For this screening we calculated the density, volume per atom and minimum direct gap of 10 crystals of space group Pm using PBE as implemented in the unnamed code, and the results are collected in the table. The mean atomic mass listed for each crystal is fixed by its formula and is not an outcome of the calculations. Measured volumes are usually slightly smaller than those from PBE, so measured densities tend to be slightly higher. Not every crystal here is known to be makeable. Calculations of this kind can't settle that, and some exist only on paper.

| crystal | density (g/cm³) | volume per atom (Å³) | minimum direct gap (eV) | mean atomic mass (u) |
|---|---|---|---|---|
| BaCdSeO | 5.74 | 24.9 | 0.387 | 86 |
| BaMgSeO | 4.42 | 24.1 | 1.948 | 64 |
| Al12SbAs9P2 | 3.48 | 23.5 | 1.302 | 49 |
| HfSn3O8 | 4.88 | 18.8 | 2.291 | 55 |
| RbNaH2O2 | 2.28 | 17.3 | 2.534 | 24 |
| LaY3O6 | 5.74 | 14.5 | 4.000 | 50 |
| Ta2NbPO10 | 5.73 | 13.4 | 1.988 | 46 |
| Mg3CdO4 | 3.90 | 13.3 | 1.760 | 31 |
| Ga3InN4 | 6.18 | 12.8 | 0.835 | 48 |
| Sc2GaBN4 | 3.98 | 11.8 | 1.807 | 28 |

Sorting the table by volume per atom shows that the mean atomic mass mostly increases along with it, in the sense that a larger volume per atom tends to go with a higher mean atomic mass. An exception to this trend shows up with RbNaH2O2 and Ga3InN4. Although RbNaH2O2 has the larger volume per atom of the two (17.3 Å³ against 12.8 Å³), its mean atomic mass is lower, at 24 u against 48 u. The volume per atom spans from 11.8 Å³ for Sc2GaBN4 up to 24.9 Å³ for BaCdSeO.